We calculated the minimum direct gap and effective hole mass of 14 crystals that contain tin with mBJ as implemented in VASP, and the table that follows reports the values obtained. The structures used here were not relaxed in the present calculations but had previously been relaxed with PBEsol. These results say nothing about whether all of the crystals can be made, and some of them have so far existed only on paper.

```
crystal,minimum direct gap (eV),hole mass (mₑ)
Si9Sn (Imm2),0.83,0.315
Si2SnC3 (I-4m2),2.56,0.488
Zn2CdSnO4 (Imm2),2.46,0.501
BeSnO2 (I-42d),1.28,0.614
ZrSnPb2O6 (P4/mmm),3.51,0.634
TiSnPb2O6 (I4mm),3.01,0.731
HfSnPb2O6 (I4/m),3.53,1.028
Ba2ZrSnO6 (P4/mmm),3.83,1.797
Si2SnPbO8 (Imm2),2.47,1.837
GeSnO4 (Pmn2_1),2.75,1.846
Mg2TiSnO6 (R3),4.44,2.071
SiGeSn2O8 (Pmmm),2.89,2.149
MgCdSn2O6 (R3),3.71,2.529
SnSiO4 (I-4m2),4.57,2.916
```

The effective hole mass of SnSiO4, 2.916 mₑ, is the largest in the set, whereas that of Si9Sn, 0.315 mₑ, is the smallest. The effective hole mass and the minimum direct gap broadly rise together: crystals whose effective hole mass is larger usually also have a larger minimum direct gap. Not all crystals follow the trend, as Si2SnPbO8 and ZrSnPb2O6 show. The effective hole mass is larger for Si2SnPbO8 (1.837 mₑ versus 0.634 mₑ), but the minimum direct gap of Si2SnPbO8, 2.47 eV, is smaller than that of ZrSnPb2O6, 3.51 eV.